Table of Poisson's ratio, shear modulus and formation energy for crystals of three elements

Calculated values, MACE-MPA-0 in MACE: Poisson's ratio, shear modulus and formation energy for 11 crystals of three elements, one row per crystal.

| crystal | Poisson's ratio | shear modulus (GPa) | formation energy (eV/atom) |
|---|---|---|---|
| SrSiO3 (cubic perovskite) | 0.21 | 146.5 | −2.87 |
| SrZrO3 (cubic perovskite) | 0.26 | 87.8 | −3.35 |
| TiNbAl4 (Amm2) | 0.26 | 78.7 | −0.40 |
| CoNi2Cu3 (Pmmm) | 0.31 | 75.2 | 0.01 |
| NiPt3Si4 (Pm) | 0.32 | 71.0 | −0.64 |
| PtRhW6 (P4/mmm) | 0.38 | 70.9 | 0.05 |
| Co5NiSi3 (Amm2) | 0.35 | 70.9 | −0.38 |
| TaNbSb2 (Imm2) | 0.29 | 70.8 | −0.01 |
| RuWGe2 (Heusler) | 0.41 | 40.7 | 0.17 |
| Si7Ge8Sn (Cm) | 0.28 | 37.4 | 0.05 |
| CaZn2O3 (I-4m2) | 0.38 | 25.8 | −1.98 |

The shear modulus runs from 25.8 GPa for CaZn2O3 up to 146.5 GPa for SrSiO3. As a rough rule, a higher Poisson's ratio comes with a lower shear modulus in these crystals. PtRhW6 and Si7Ge8Sn do not fit the trend: Poisson's ratio 0.38 against 0.28, yet shear modulus 70.9 GPa against 37.4 GPa, so the shear modulus of PtRhW6 is higher.